### Table of calculated bulk modulus, estimated Vickers hardness and Debye temperature: crystals that contain phosphorus

Using SevenNet 0.13.0 with SevenNet-0, we calculated the bulk modulus, estimated Vickers hardness and Debye temperature of 9 crystals that contain phosphorus. The table summarizes the values.

| crystal | structure | bulk modulus (GPa) | estimated Vickers hardness (GPa) | elastic Debye temperature (K) |
|---|---|---|---|---|
| In3As2P | Imm2 | 46.3 | 3.0 | 213.4 |
| GaIn2As2P | I-4m2 | 52.4 | 3.5 | 240.8 |
| GaIn3As2P2 | Fmm2 | 53.2 | 3.5 | 242.2 |
| Al2In3As4P | Imm2 | 53.6 | 3.5 | 252.2 |
| Ga4As3P | Amm2 | 63.7 | 4.3 | 284.4 |
| AlIn3BP5 | Cm | 71.2 | 3.9 | 301.0 |
| Al3BAs2P2 | Pm | 81.9 | 5.2 | 404.0 |
| AlGaPN | Pmm2 | 86.6 | 5.4 | 412.4 |
| Al5AsP2N2 | R3m | 93.5 | 5.0 | 436.6 |

The order of the crystals by bulk modulus matches their order by Debye temperature exactly. The Debye temperature ranges from 213.4 K for In3As2P to 436.6 K for Al5AsP2N2.